### Comparing maximum gap near the Fermi level and maximum shift of a host atom across fluorine interstitials

For 10 fluorine interstitials, the maximum gap near the Fermi level and maximum shift of a host atom were calculated with r2SCAN. The calculations were done in the unnamed plane-wave code. The table shows the results.

| crystal | crystal structure | defect | max. gap near the Fermi level (eV) | max. shift of a host atom (Å) |
|---|---|---|---|---|
| Mg2ZnCdO4 | P4/mmm | F interstitial, cell of 33 atoms | 1.56 | 1.244 |
| ScN | rock salt | F interstitial, cell of 33 atoms | 0.41 | 0.280 |
| TiCoSb | half-Heusler | F interstitial, cell of 25 atoms | 0.51 | 0.929 |
| SiC | P6_3mc | F interstitial, cell of 33 atoms | 2.51 | 0.091 |
| CdHgS2 | R3m | F interstitial, cell of 29 atoms | 0.66 | 0.218 |
| SiGe | zinc blende | F interstitial, cell of 33 atoms | 0.49 | 0.838 |
| Nb2O5 | Pbam | F interstitial, cell of 29 atoms | 1.75 | 0.504 |
| GeBi2O5 | Cmc2_1 | F interstitial, cell of 33 atoms | 2.69 | 0.863 |
| ZrGeO4 | P4/nbm | F interstitial, cell of 25 atoms | 4.15 | 0.181 |
| MnCO3 | R-3c | F interstitial, cell of 41 atoms | 1.33 | 1.352 |

In this table, the maximum gap near the Fermi level and the maximum shift of a host atom are not clearly related. The maximum gap near the Fermi level ranges from 0.41 eV for the F interstitial in ScN to 4.15 eV for the F interstitial in ZrGeO4.